### Values of formation energy, density, mean nearest-neighbour distance and minimum direct gap for crystals that contain chlorine

For 8 crystals that contain chlorine, the table gives the formation energy, density, mean nearest-neighbour distance and minimum direct gap, all calculated in SIESTA 5.4.2 at the LDA level.

```
crystal       structure  formation energy (eV/atom)  density (g/cm³)  mean nearest-neighbour distance (Å)  minimum direct gap (eV)
Na6Cr2BrClO8       P4mm                       -2.19             2.95                                2.004                    2.791
LiAlNCl             R3m                       -1.72             2.95                                2.122                    4.250
NaZnHCl2           Pmmm                       -1.18             3.30                                2.267                    3.296
Zn3CdCl8           R-3m                       -1.32             3.94                                2.461                    4.041
Mg3Ga2Cl2O5      I4/mmm                       -2.17             3.96                                2.122                    2.251
CsRbInAgCl6       F-43m                       -1.78             4.15                                2.728                    0.616
Ag2ICl             P3m1                       -0.43             5.55                                2.582                    0.835
CuBiNCl             R3m                       -0.02             7.99                                2.363                    0.673
```

On the whole, a larger minimum direct gap goes along with a lower density in this table. Compare Zn3CdCl8 with Na6Cr2BrClO8. Although the minimum direct gap of Zn3CdCl8 is larger (4.041 eV against 2.791 eV), its density is higher, at 3.94 g/cm³ against 2.95 g/cm³.

Calculated with LDA, volumes typically come out a bit smaller than measured values, so the densities are a bit too high.